LDA calculations performed in SIESTA 5.4.2 provide the minimum direct gaps of the 12 crystals that contain aluminium collected here. The calculations were performed on structures relaxed beforehand with PBE. Unlike the other columns, the mean atomic mass is determined by the formula alone and was not calculated.

| crystal | structure | mean atomic mass (u) | minimum direct gap (eV) |
|---|---|---|---|
| Na4VAlO6 | F222 | 22.16 | 1.58 |
| Al2GaInN4 | Pm | 36.82 | 1.55 |
| Al2Ga3InN6 | P-4m2 | 38.50 | 1.52 |
| Al2GaInP4 | Pm | 45.30 | 1.22 |
| AlBiO4 | P3_121 | 49.99 | 1.13 |
| Al2GaAs3 | Imm2 | 58.08 | 1.10 |
| YAlB2N4 | Pm | 24.19 | 1.06 |
| BaAl2SnO6 | Imm2 | 40.60 | 0.89 |
| Al2Ga3In3N8 | Cm | 44.98 | 0.85 |
| BaTiAl2O6 | P4/mmm | 33.52 | 0.83 |
| Al2InSb3 | P3m1 | 89.01 | 0.41 |
| Sc3AlN4 | Pmmm | 27.23 | 0.20 |

Minimum direct gap and mean atomic mass do not appear to be related in any clear way here. Among these crystals, Na4VAlO6 has the largest minimum direct gap (1.58 eV) and Sc3AlN4 the smallest minimum direct gap (0.20 eV). Among the entries, 5 crystals contain gallium. Their mean minimum direct gap is 1.25 eV, against 0.87 eV for the rest of the table.